### Maximum atomic spin moments in a set of crystals that contain manganese

In the following table I have gathered the maximum atomic spin moments of 10 crystals that contain manganese, which were obtained from PBE calculations carried out in GPAW. The geometries were not relaxed as part of these calculations, but had been relaxed beforehand with PBEsol. The mean atomic mass is included for comparison, and it is obtained from the chemical formula rather than from the calculations.

```
crystal     structure  mean atomic mass (u)  max. spin moment of an atom (μB)
MnCoSn2          P2/m                  87.8                              2.62
Y2Mn2AlSb        Amm2                  72.7                              2.78
MnCuAs           Pmm2                  64.5                              3.13
MnCoAs           Pmm2                  62.9                              2.64
Mn3Hg2O8         C2/m                  53.4                              2.75
MnFe3N         P4/mmm                  47.3                              2.94
MnS            Cmc2_1                  43.5                              3.81
Li4Mn4As3P       P4mm                  41.9                              2.88
ZrMnF6          Fm-3m                  32.5                              4.47
VMnAl2B2         Amm2                  30.2                              0.83
```

For these crystals, the mean atomic mass and the maximum atomic spin moment vary without any clear connection to each other.